### Table of computed band gap and maximum atomic spin moment for crystals that contain vanadium

Below we give the band gap and maximum atomic spin moment for 7 crystals that contain vanadium, as calculated with HSE03 in VASP. The crystal structures come from a prior relaxation with r2SCAN. The mean atomic mass column reflects the composition only and is not a result of the calculations.

| crystal | mean atomic mass (u) | band gap (eV) | max. spin moment of an atom (μB) |
|---|---|---|---|
| LiVPO5 (Aem2) | 21.1 | 3.2 | 1.029 |
| LiVPO5 (C2/m) | 21.1 | 2.6 | 1.021 |
| LiVPO5 (Pnma) | 21.1 | 2.6 | 1.009 |
| VCrO3 (R3c) | 30.2 | 2.3 | 2.967 |
| VCuBr2F (P2/m) | 58.7 | 1.9 | 2.676 |
| HfVO4 (R-3m) | 48.9 | 0.0 | 1.197 |
| VO2 (P4_2/mnm) | 27.6 | 0.0 | 1.038 |

The mean atomic mass and the band gap run in opposite directions: where the mean atomic mass is higher, the band gap is usually smaller. Compared with VO2, VCuBr2F has a higher mean atomic mass (58.7 u against 27.6 u), yet a larger band gap (1.9 eV against 0.0 eV), contrary to the trend. We split the table into the 3 crystals that contain phosphorus and the others. Their mean band gap is 2.8 eV and 1.0 eV, respectively.